Calculated density and volume per atom of crystals that contain sulfur

This table collects calculated density and volume per atom for 18 crystals that contain sulfur, obtained with PBE as implemented in VASP. Mean atomic masses were obtained from the formulas, not from the calculations.

```
crystal	structure	density (g/cm³)	volume per atom (Å³)	mean atomic mass (u)
TlAgS2	P-4m2	5.9	26.42	94.09
Zr2S3	Cmc2_1	4.1	22.77	55.73
Na3SF	Pm-3m	2.3	17.66	24.01
Bi2S3	P-42_1m	6.6	25.85	102.83
BeCd2S3	Imm2	4.2	21.61	55.00
Si3S2	I4/mmm	2.8	17.67	29.68
Cd4S	Im-3m	6.2	25.64	96.34
Ga3S2	I4/mmm	4.4	20.86	54.66
ZnAuS3	cubic perovskite	5.3	22.36	71.71
Mg2SO	P-4m2	2.4	16.88	24.17
BeCdS4	P-43m	3.0	23.24	41.61
Au2S	Pn-3m	9.4	25.16	142.00
GaS2	CdI2 type	3.3	22.69	44.61
ZnCdSe4S2	P1	3.9	29.60	69.72
MgCd2SO2	Pmmm	5.2	16.52	52.20
ScPbS4	F-43m	5.3	19.82	63.40
CuS3	P4/mmm	4.2	15.88	39.93
Zn4S3O	I-42m	4.3	17.93	46.71
```

At 9.4 g/cm³, the density of Au2S is the highest in the table, while Na3SF has the lowest, 2.3 g/cm³. Crystals with a higher density mostly have a higher mean atomic mass as well. This does not hold for MgCd2SO2 and ZnCdSe4S2. The density of MgCd2SO2 is higher (5.2 g/cm³ against 3.9 g/cm³), while its mean atomic mass is lower (52.20 u against 69.72 u). More room per atom explains the result: ZnCdSe4S2 has 29.60 Å³ per atom and MgCd2SO2 only 16.52 Å³, so ZnCdSe4S2 is the less dense crystal despite its heavier atoms.